# The Debye temperature, mean nearest-neighbour distance and formation energy of crystals that contain phosphorus, as calculated

The table lists Debye temperature, mean nearest-neighbour distance and formation energy for 11 crystals that contain phosphorus. I calculated every value with PBEsol, running VASP.

```
crystal               elastic Debye temperature (K)  mean nearest-neighbour distance (Å)  formation energy (eV/atom)
K4Mg4Sb3P (I4mm)                             243.55                                 3.01                      -0.594
GaIn5SbP5 (P3m1)                             276.10                                 2.53                      -0.150
SrCaCd4P4 (C2/m)                             314.22                                 2.68                      -0.591
ZnCuP (half-Heusler)                         336.82                                 2.42                      -0.093
Li4Zn4SbP3 (P-43m)                           423.74                                 2.51                      -0.463
Al4AsP3 (Amm2)                               484.13                                 2.38                      -0.535
CaRu2P2 (I4/mmm)                             494.42                                 2.48                      -0.975
Ca4P2O (I4/mmm)                              497.69                                 2.51                      -1.730
CuSi2P3 (Imm2)                               522.28                                 2.23                      -0.229
BPO4 (I-4)                                   688.28                                 1.48                      -2.421
B4PN3 (P-43m)                               1514.87                                 1.66                      -0.665
```

Where the Debye temperature is higher, the mean nearest-neighbour distance tends to be smaller. Compare Ca4P2O with ZnCuP. The Debye temperature of Ca4P2O is higher (497.69 K against 336.82 K), and still its mean nearest-neighbour distance of 2.51 Å is larger than that of ZnCuP, which is 2.42 Å. Of all the crystals here, B4PN3 has the highest Debye temperature (1514.87 K) and K4Mg4Sb3P the lowest (243.55 K).